Calculations with PET-OMat-S in UPET gave the density, formation energy and mean nearest-neighbour distance of 7 crystals of space group Pa-3. The table shows the results. The mean atomic mass comes from the chemical formula, not from the calculations.

```
crystal	density (g/cm³)	formation energy (eV/atom)	mean atomic mass (u)	mean nearest-neighbour distance (Å)
PtBi2	12.738	-0.196	204.3	2.826
PtSb2	10.372	-0.455	146.2	2.715
PtAs2	10.282	-0.515	115.0	2.476
PtP2	8.997	-0.701	85.7	2.265
MoAs2	6.528	0.380	81.9	2.556
PdS2	5.377	-0.229	56.8	2.210
PdP2	5.854	-0.416	56.1	2.266
```

In this table, the mean nearest-neighbour distance of PtBi2 is the largest, at 2.826 Å. That of PdS2 is the smallest, at 2.210 Å. There is a trend between the mean nearest-neighbour distance and the density. Crystals with a larger mean nearest-neighbour distance mostly show a higher density. MoAs2 and PtAs2 break the pattern. The mean nearest-neighbour distance is 2.556 Å for MoAs2 and 2.476 Å for PtAs2. The density is 6.528 g/cm³ for MoAs2 and 10.282 g/cm³ for PtAs2, so that of MoAs2 is lower. Along PtP2 2.265 Å, PtAs2 2.476 Å, PtSb2 2.715 Å, PtBi2 2.826 Å, only one element is replaced, each time by the next one down its group. Each step raises the mean nearest-neighbour distance. The mean nearest-neighbour distance of PtP2 (2.265 Å) is close to that of PdP2 (2.266 Å). The density is not. It is 8.997 g/cm³ for PtP2 and 5.854 g/cm³ for PdP2.